# Calculated elastic constant C11 and elastic constant C33 for crystals of three elements

I ran 7 crystals of three elements through VASP 6.6.1 at the PBEsol level. The table gives their elastic constant C11 and elastic constant C33.

\begin{tabular}{lrrr}
\hline
crystal & structure & C11 (GPa) & C33 (GPa) \\
\hline
B2PN & P-4m2 & 515.93 & 504.8 \\
LuAlN2 & P4/mmm & 436.79 & 419.1 \\
SnSiO4 & I4\_1md & 411.40 & 570.0 \\
Al2CO & R-3m & 387.83 & 406.4 \\
Co4Si3Ge & R3 & 382.04 & 385.2 \\
TlCuSe2 & P-4m2 & 86.39 & 69.8 \\
SrAl2Te4 & I422 & 39.39 & 75.0 \\
\hline
\end{tabular}

The highest elastic constant C33 in the table belongs to SnSiO4 (570.0 GPa). The lowest belongs to TlCuSe2 (69.8 GPa). There is a rough trend. A higher elastic constant C33 mostly comes with a higher elastic constant C11. It doesn't hold for every pair. SnSiO4 has an elastic constant C33 of 570.0 GPa and B2PN one of 504.8 GPa. Still, the elastic constant C11 of SnSiO4 (411.40 GPa) is lower than that of B2PN (515.93 GPa).